Crystals with the cubic perovskite structure, lattice parameter a, maximum zone-centre phonon frequency without LO shift and formation energy

This entry collects 11 crystals with the cubic perovskite structure. For each one I list the lattice parameter a, maximum zone-centre phonon frequency without LO shift and formation energy, calculated in SIESTA 5.4.2 at the PBE level.

| crystal | a (Å) | max. phonon at Γ, no LO shift (cm⁻¹) | formation energy (eV/atom) |
|---|---|---|---|
| SrTiO3 | 3.942 | 519.49 | -3.2980 |
| SrSnO3 | 4.135 | 658.64 | -2.2346 |
| AgWO3 | 3.942 | 595.80 | -1.4588 |
| TiInO3 | 3.922 | 508.66 | -2.1633 |
| CaCuH3 | 3.619 | 1155.76 | -0.3613 |
| BaZrO3 | 4.235 | 478.73 | -3.4904 |
| CaFeH3 | 3.530 | 1348.81 | -0.3766 |
| SrRuO3 | 3.966 | 576.88 | -1.8470 |
| SiPbO3 | 3.762 | 523.36 | -1.8663 |
| SrZrO3 | 4.175 | 549.92 | -3.3526 |
| KNbO3 | 4.032 | 469.98 | -2.5829 |

I get the lowest formation energy for BaZrO3 (-3.4904 eV/atom) and the highest formation energy for CaCuH3 (-0.3613 eV/atom). As a rough rule, a larger lattice parameter a comes with a lower formation energy in these crystals. SrSnO3 and SrTiO3 do not fit the trend: lattice parameter a 4.135 Å against 3.942 Å, yet formation energy -2.2346 eV/atom against -3.2980 eV/atom, so the formation energy of SrSnO3 is higher.